## Calculated distance to the site's neighbours, change in volume per atom and density of states near the Fermi level of point defects in crystals that contain zirconium

Listed below are the distance to the site's neighbours, change in volume per atom and density of states near the Fermi level of 11 point defects in crystals that contain zirconium. All values are calculated, with r2SCAN as the method and VASP 6.6.1 as the program.

| crystal | crystal structure | defect | mean distance to neighbours (Å) | change in volume (%) | DOS within 0.4 eV of the Fermi level (states/eV per atom) |
|---|---|---|---|---|---|
| Zr3Hf5N8 | P2/m | 12.5% C | 2.26 | 1.090 | 0.3 |
| ZrAl3 | I4/mmm | 25% Hf | 2.89 | -0.533 | 0.3 |
| ZrNbC2 | R-3m | 25% Sc | 2.33 | -0.611 | 0.3 |
| ZrHf3N4 | Pm-3m | O-doped, cell of 32 atoms | 2.37 | 0.224 | 0.3 |
| Zr2HfN3 | I4/mmm | O-doped, cell of 30 atoms | 2.34 | 0.029 | 0.3 |
| ZrAs | P6_3/mmc | 25% P | 2.60 | -2.561 | 0.3 |
| Zr2CN | Pm | 12.5% Cl | 2.53 | 2.432 | 0.3 |
| ZrMoN2 | P-6 | 16.7% Pb | 2.42 | 2.262 | 0.3 |
| Zr2TiPtSi4 | Pm | 12.5% Nb | 3.02 | -0.537 | 0.5 |
| Zr10AlGaSn6 | P-31m | 10% Hf | 3.03 | -0.409 | 0.6 |
| ZrV2CN2 | P3m1 | 25% S | 2.60 | 9.231 | 0.6 |

The values of change in volume per atom and distance to the site's neighbours do not appear to be related in any systematic way here. The change in volume per atom ranges from -2.561 % for ZrAs with 25% P to 9.231 % for ZrV2CN2 with 25% S. Averaged over the 3 crystals that contain carbon, the change in volume per atom is 3.684 %. For the remaining crystals the mean is -0.054 %.